### Computed maximum zone-centre phonon frequency without LO shift, bulk modulus and effective hole mass in crystals of three elements

Here I collect 6 crystals of three elements together with their maximum zone-centre phonon frequency without LO shift, bulk modulus and effective hole mass. All values come from my own PBEsol calculations in the unnamed code.

| crystal | structure | max. phonon at Γ, no LO shift (cm⁻¹) | bulk modulus (GPa) | hole mass (mₑ) |
|---|---|---|---|---|
| Al3As2P | Cmc2_1 | 420.12 | 77.00 | 0.3 |
| Ga2InN3 | I-4m2 | 643.27 | 167.69 | 0.2 |
| Cd6SeS5 | P3m1 | 292.88 | 59.42 | 0.3 |
| ZnBeTe2 | Pmc2_1 | 474.47 | 54.87 | 0.3 |
| Ba3Lu2O6 | I4/mmm | 578.12 | 97.04 | 1.7 |
| Au4SO | P-43m | 540.57 | 101.42 | 0.3 |

If we sort the table by maximum zone-centre phonon frequency without LO shift, Cd6SeS5 comes at one end with 292.88 cm⁻¹ and Ga2InN3 at the other with 643.27 cm⁻¹. On the whole, crystals with a higher bulk modulus also have a higher maximum zone-centre phonon frequency without LO shift, though the rule is not strict. I would point to Al3As2P and ZnBeTe2 as a case that goes against this. Although Al3As2P has the higher bulk modulus (77.00 GPa, compared with 54.87 GPa), its maximum zone-centre phonon frequency without LO shift (420.12 cm⁻¹) is lower than that of ZnBeTe2 (474.47 cm⁻¹).